For 8 films that contain germanium, I calculated the surface energy, mean nearest-neighbour distance and band gap with HSE06 in the unnamed plane-wave code. The results are in the table below.

| crystal | crystal structure | film | surface energy (J/m²) | mean nearest-neighbour distance (Å) | band gap (eV) |
|---|---|---|---|---|---|
| Ag2GeTeS2(010) | Imm2 | 11.9 Å | 0.194 | 2.37 | 1.11 |
| Cu2GeSe2S(100) | Cmc2_1 | 5.8 Å | 0.153 | 2.30 | 1.87 |
| CuGe2As3(010) | Cc | 17.8 Å | 0.676 | 2.37 | 0.00 |
| ZnGeO3(10-11) | R-3 | 8.2 Å | 1.373 | 1.81 | 3.58 |
| GeSn4Te5(100) | I4 | 14.7 Å | 0.204 | 2.90 | 0.90 |
| GeO2(10-11) | P3_121 | 13.8 Å | 1.508 | 1.71 | 2.16 |
| IrGeP(110) | Pmn2_1 | 10.1 Å | 1.517 | 2.32 | 0.00 |
| GeN2(001) | Pa-3 | 4.7 Å | 1.745 | 1.60 | 2.35 |

The largest mean nearest-neighbour distance belongs to GeSn4Te5(100) (2.90 Å), and the smallest mean nearest-neighbour distance to GeN2(001) (1.60 Å). Crystals with a larger band gap tend, on the whole, to have a smaller mean nearest-neighbour distance. This does not hold for Ag2GeTeS2(010) and IrGeP(110). The band gap of Ag2GeTeS2(010) is larger, at 1.11 eV against 0.00 eV, but its mean nearest-neighbour distance is larger, at 2.37 Å against 2.32 Å.